# Calculated density of states near the Fermi level and mean nearest-neighbour distance of crystals that contain lead

For 12 crystals that contain lead, the density of states near the Fermi level and mean nearest-neighbour distance listed here were calculated with PBE+D3(BJ), using CP2K 2026.2. As for the mean atomic mass, it follows from the formula and involves no calculation.

| crystal | structure | DOS within 0.2 eV of the Fermi level (states/eV per atom) | mean atomic mass (u) | mean nearest-neighbour distance (Å) |
|---|---|---|---|---|
| GePbAs2 | P3m1 | 0.152 | 107.42 | 2.546 |
| NaPbAs | P4/nmm | 0.311 | 101.70 | 2.922 |
| LaPb3 | Cu3Au type | 0.620 | 190.13 | 3.477 |
| GePb2C | P-4m2 | 0.286 | 124.76 | 2.472 |
| AlCuPbAs2 | Pmmm | 0.372 | 89.51 | 2.638 |
| AlAgPbAs2 | Pmmm | 0.411 | 98.38 | 2.677 |
| SiGe4Pb3 | P3m1 | 0.126 | 117.53 | 2.596 |
| AlAuPbAs2 | Pmmm | 0.356 | 116.20 | 2.690 |
| GePb4C3 | P-4m2 | 0.186 | 117.18 | 2.393 |
| CuPbPF | P4/mmm | 0.198 | 80.18 | 2.293 |
| Sr2Ag2PbAs | P-6m2 | 0.452 | 112.18 | 2.929 |
| NaPb3 | Cu3Au type | 0.501 | 161.15 | 3.440 |

Of the crystals listed, LaPb3 has the largest mean nearest-neighbour distance, 3.477 Å, and CuPbPF the smallest, 2.293 Å. As a rule, the mean nearest-neighbour distance tends to be larger where the density of states near the Fermi level is higher. An exception appears with CuPbPF and SiGe4Pb3. Although CuPbPF has the higher density of states near the Fermi level (0.198 states/eV per atom against 0.126 states/eV per atom), its mean nearest-neighbour distance of 2.293 Å is smaller than the 2.596 Å of SiGe4Pb3. A further exception is found for AlCuPbAs2 and NaPbAs. AlCuPbAs2 has the higher density of states near the Fermi level (0.372 states/eV per atom against 0.311 states/eV per atom), yet its mean nearest-neighbour distance of 2.638 Å is smaller than the 2.922 Å of NaPbAs. In the series AlCuPbAs2 2.638 Å, AlAgPbAs2 2.677 Å, AlAuPbAs2 2.690 Å, the mean nearest-neighbour distance increases steadily from one member to the next.